A table of transverse speed of sound, Poisson's ratio and bulk modulus for crystals that contain tellurium

We report the transverse speed of sound, Poisson's ratio and bulk modulus of 14 crystals that contain tellurium, calculated at the PET-OMat-S level with UPET.

```
crystal        structure  transverse speed of sound (km/s)  Poisson's ratio  bulk modulus (GPa)
ScTe           NiAs type                               2.4            0.290                64.6
Te5Se3            I4/mmm                               1.5            0.394                58.4
Cd6TeSe4S           P3m1                               1.7            0.342                43.4
ZnIn2Te3Se            Cm                               1.7            0.256                25.1
Mg4BeCdTe6            Cm                               1.9            0.327                36.9
Mg2CdHgTe4            Cm                               1.5            0.347                35.1
MgZnTeSe              Cc                               2.1            0.312                43.4
CoPtTe2            P-3m1                               1.5            0.388               103.9
ZnCd2Hg3Te3S3         Cm                               1.6            0.335                40.6
Cd5HgTe5S             Cm                               1.5            0.339                36.3
MnCuTe2           P4/mmm                               1.7            0.340                55.0
ZrHfAlAsTe2        P-4m2                               2.6            0.239                83.9
Fe2TeSe3              Pm                               3.3            0.240               128.5
Mg2Cd2Te3Se         Pmmm                               2.2            0.267                48.5
```

Across the set, Poisson's ratio spans 0.239 (ZrHfAlAsTe2) to 0.394 (Te5Se3). The data show a tendency for transverse speed of sound to be lower where Poisson's ratio is higher.

An exception is MgZnTeSe, whose Poisson's ratio of 0.312 exceeds that of ZnIn2Te3Se (0.256), yet whose transverse speed of sound (2.1 km/s) is higher than that of ZnIn2Te3Se (1.7 km/s). An additional deviation involves Cd6TeSe4S and ZnCd2Hg3Te3S3. Despite a higher Poisson's ratio of 0.342 against 0.335 for ZnCd2Hg3Te3S3, Cd6TeSe4S has a transverse speed of sound of 1.7 km/s, which is higher than the value of 1.6 km/s for ZnCd2Hg3Te3S3. These results do not establish that every crystal listed can be made, and some are known only from calculations.